Calculations with PBE, run in the unnamed plane-wave code, provide the formation energy and effective hole mass of the 8 crystals that contain germanium below. The formula gives the mean atomic mass directly. It is not an outcome of the calculations.

\begin{tabular}{lrrr}
\hline
crystal & formation energy (eV/atom) & mean atomic mass (u) & hole mass (mₑ) \\
\hline
Si2GeSn3C6 (Cm) & 0.4789 & 46 & 0.357 \\
ZnGeAsP (I2\_12\_12\_1) & -0.1910 & 61 & 0.101 \\
ZrHfSiGeO8 (Cm) & -2.6805 & 42 & 4.603 \\
Mg2GeSnO6 (R3) & -2.0663 & 34 & 1.921 \\
Si2GePb3C6 (P31m) & 0.9037 & 69 & 0.224 \\
Si3Ge2SnN8 (Cm) & -0.2505 & 33 & 0.766 \\
Na4GeCS6 (Cm) & -0.6230 & 31 & 2.898 \\
SiGe2SnO8 (P2/m) & -1.7671 & 35 & 1.492 \\
\hline
\end{tabular}

The formation energy ranges from -2.6805 eV/atom for ZrHfSiGeO8 to 0.9037 eV/atom for Si2GePb3C6. In most pairs of crystals, the one with the higher formation energy has the smaller effective hole mass. Compared with ZnGeAsP, Si2GeSn3C6 has a higher formation energy (0.4789 eV/atom against -0.1910 eV/atom) and still an effective hole mass that is larger (0.357 mₑ against 0.101 mₑ). The mean formation energy is -2.1713 eV/atom for the 3 crystals that contain oxygen and 0.0636 eV/atom for all other entries.